# Crystals of three elements compared by Debye temperature and band gap

The table below lists the Debye temperature and band gap of 10 crystals of three elements, calculated with WC in Quantum ESPRESSO.

```
crystal,structure,elastic Debye temperature (K),band gap (eV)
TaFeSb,half-Heusler,368.4,0.9
NaLiCl2,P4/mmm,353.8,5.4
HfRh3B,Pm-3m,422.3,0.0
CsAlO2,Fd-3m,405.0,4.4
SrTiO3,cubic perovskite,691.4,1.9
NbFeSb,half-Heusler,404.4,0.5
KZnF3,cubic perovskite,420.5,3.6
Sc3SnC,Pm-3m,527.7,0.0
KMgF3,cubic perovskite,542.5,7.1
SrHfO3,cubic perovskite,508.8,3.8
```

The band gap does not follow the Debye temperature in any clear way here. The 3 crystals that contain oxygen have a mean Debye temperature of 535.1 K, the others one of 434.2 K.